Table of calculated volume per atom and density: crystals of two elements

This memo collects calculated volume per atom and density for 18 crystals of two elements. The calculations were run with LDA in VASP. No calculation was needed for the mean atomic mass, since it follows from the formula.

| crystal | volume per atom (Å³) | mean atomic mass (u) | density (g/cm³) |
|---|---|---|---|
| SrMg (P-3m1) | 35.45 | 56.0 | 2.6 |
| KBr (NiAs type) | 32.56 | 59.5 | 3.0 |
| Tl2S (CdI2 type) | 27.32 | 146.9 | 8.9 |
| LuCd (CsCl type) | 22.67 | 143.7 | 10.5 |
| SnO2 (P6_422) | 22.12 | 50.2 | 3.8 |
| Zr3Ag (P4/mmm) | 19.89 | 95.4 | 8.0 |
| SiO2 (I4/mmm) | 17.16 | 20.0 | 1.9 |
| AgAu (Fd-3m) | 16.42 | 152.4 | 15.4 |
| HfOs (CsCl type) | 16.39 | 184.4 | 18.7 |
| CdRe (P4/mmm) | 16.32 | 149.3 | 15.2 |
| Al3Pt2 (P-3m1) | 15.58 | 94.2 | 10.0 |
| ZnS (rock salt) | 15.38 | 48.7 | 5.3 |
| HfZn2 (cubic Laves) | 15.24 | 103.1 | 11.2 |
| LiCl (NiAs type) | 15.24 | 21.2 | 2.3 |
| MnZn (CsCl type) | 12.10 | 60.2 | 8.3 |
| Li5Os3 (Im-3m) | 11.58 | 75.7 | 10.9 |
| HfO2 (P2_1/c) | 11.00 | 70.2 | 10.6 |
| SiC (P6_3mc) | 10.15 | 20.0 | 3.3 |

The volume per atom does not follow the density in any clear way across this set. The relation used here is simple. Density is the mean atomic mass divided by the volume per atom, and with u and Å³ as units the conversion factor to g/cm³ is 1.6605. Although LuCd and HfO2 share almost the same density (10.5 g/cm³ against 10.6 g/cm³), the volume per atom of LuCd is 22.67 Å³ and that of HfO2 is 11.00 Å³. The largest volume per atom in the table belongs to SrMg (35.45 Å³), and the smallest belongs to SiC (10.15 Å³).